Crystals of four elements: Young's modulus and bulk modulus

This file covers 10 crystals of four elements. Their Young's modulus and bulk modulus are results of calculations with PET-OMat-S in UPET, not measured values. The column of mean atomic mass is computed from composition, not from the calculations.

```
crystal     structure  Young's modulus (GPa)  bulk modulus (GPa)  mean atomic mass (u)
Ti2PtIrSi4         Pm                  84.02               160.1                 74.42
MgScBiSb       P4/nmm                  58.53                49.5                100.00
B8SbAsP6         Amm2                 297.55               138.0                 29.31
TaAl2W3Mo2         C2                 276.48               211.3                122.29
Ta4NbMo3C6         Pm                 324.81               271.2                 84.04
CaFe2PbO6      P4/mmm                 191.78               132.4                 45.50
CdCu2SiS4        Aem2                  60.68                58.8                 49.48
Al4SbAs2P        Amm2                  89.46                63.3                 51.31
Ta3Nb3PN5          C2                 421.08               284.8                 76.88
Ca2TiCoO6      P4/mmm                 220.17               152.9                 28.29
```

Ta3Nb3PN5 shows the highest bulk modulus in the set, 284.8 GPa, while MgScBiSb shows the lowest, 49.5 GPa. As a tendency, the Young's modulus is higher for crystals whose bulk modulus is higher.

The tendency does not hold for Ti2PtIrSi4 and B8SbAsP6. Although the bulk modulus of Ti2PtIrSi4 is higher (160.1 GPa compared with 138.0 GPa), its Young's modulus, 84.02 GPa, is lower than that of B8SbAsP6, 297.55 GPa. The 3 crystals that contain tantalum have a mean bulk modulus of 255.8 GPa, compared with 107.9 GPa for the others.

These calculations do not indicate which of the crystals can actually be made. Some of the entries exist only on paper.